The entries in the table are the band gap, maximum atomic spin moment and mean nearest-neighbour distance of 11 crystals of space group R3, computed with PBE in VASP.

| crystal | band gap (eV) | max. spin moment of an atom (μB) | mean nearest-neighbour distance (Å) |
|---|---|---|---|
| MgZn3Cu2O6 | 0.0 | 0.59 | 1.9819 |
| FeNi2AsO6 | 0.0 | 1.48 | 1.9209 |
| VAl2BiO6 | 0.0 | 1.86 | 1.9496 |
| Ti2CoNiO6 | 0.5 | 2.54 | 1.9186 |
| LaYCr2O6 | 1.5 | 2.63 | 2.0484 |
| LaFe2SbO6 | 0.0 | 3.54 | 2.0079 |
| SrCrFeAsO6 | 0.0 | 3.67 | 1.8998 |
| BaZrFe2O6 | 0.9 | 3.73 | 2.0407 |
| ZrFe2PbO6 | 0.9 | 3.74 | 2.0287 |
| MnCuGe2O6 | 0.0 | 3.97 | 1.9285 |
| Hf2MnZnO6 | 2.1 | 4.46 | 2.0551 |

Of the crystals listed, Hf2MnZnO6 has the largest mean nearest-neighbour distance, 2.0551 Å, and SrCrFeAsO6 the smallest, 1.8998 Å. On the whole, the mean nearest-neighbour distance is larger where the band gap is larger. An exception is found in Ti2CoNiO6 and MgZn3Cu2O6, where the crystal with the larger band gap, Ti2CoNiO6 (0.5 eV against 0.0 eV), has the smaller mean nearest-neighbour distance, 1.9186 Å against 1.9819 Å.